This table gives calculated work function, mean nearest-neighbour distance and surface energy for 8 films that contain thorium. The calculations used PBEsol and were run in the unnamed code.

<table>
<tr><th>crystal</th><th>crystal structure</th><th>film</th><th>work function (eV)</th><th>mean nearest-neighbour distance (Å)</th><th>surface energy (J/m²)</th></tr>
<tr><td>ThReB4(010)</td><td>Cmmm</td><td>14.3 Å</td><td>3.2</td><td>2.0160</td><td>2.6</td></tr>
<tr><td>ThFe2Si2(100)</td><td>I4/mmm</td><td>8.0 Å</td><td>4.3</td><td>2.3759</td><td>2.4</td></tr>
<tr><td>Th3Si2(101)</td><td>P4/mbm</td><td>5.4 Å</td><td>3.2</td><td>2.7461</td><td>1.7</td></tr>
<tr><td>Th2Al(101)</td><td>I4/mcm</td><td>11.2 Å</td><td>3.3</td><td>3.0290</td><td>1.4</td></tr>
<tr><td>Th2Ag(101)</td><td>I4/mcm</td><td>6.8 Å</td><td>3.4</td><td>3.0466</td><td>1.4</td></tr>
<tr><td>ThGe2(001)</td><td>Cmcm</td><td>6.0 Å</td><td>3.7</td><td>2.7127</td><td>1.3</td></tr>
<tr><td>ThSb2(100)</td><td>P4/nmm</td><td>10.9 Å</td><td>4.1</td><td>3.0848</td><td>1.2</td></tr>
<tr><td>ThTl3(111)</td><td>Cu3Au type</td><td>11.0 Å</td><td>3.8</td><td>3.2514</td><td>0.8</td></tr>
</table>

Across the table, the surface energy is usually lower where the mean nearest-neighbour distance is larger. Compared with ThGe2(001), Th2Al(101) has a larger mean nearest-neighbour distance (3.0290 Å versus 2.7127 Å) but a higher surface energy (1.4 J/m² versus 1.3 J/m²), contrary to the general pattern. Of the crystals listed, ThReB4(010) has the highest surface energy, at 2.6 J/m², and ThTl3(111) has the lowest, at 0.8 J/m².